## Values of effective electron mass and minimum direct gap calculated for crystals of three elements

The table lists the effective electron mass and minimum direct gap of 6 crystals of three elements, calculated with r2SCAN in the unnamed code. All structures were first relaxed with LDA and then used for these calculations. The mean atomic mass requires no calculation, since the formula alone fixes it.

```
crystal   structure  electron mass (mₑ)  mean atomic mass (u)  minimum direct gap (eV)
NbAsO4         Cmmm               0.210                    39                     0.59
GeSn5N8         I-4               0.118                    56                     0.89
NbSbO4         Cmmm               0.250                    46                     0.47
Zr3HfSe8      P-4m2               0.512                    90                     0.68
Zr3HfS8       P-4m2               0.200                    59                     1.12
Zr3HfO8       P-4m2               0.863                    48                     4.76
```

No consistent trend links the effective electron mass to the minimum direct gap here. Among these crystals, the effective electron mass is largest for Zr3HfO8 (0.863 mₑ) and smallest for GeSn5N8 (0.118 mₑ).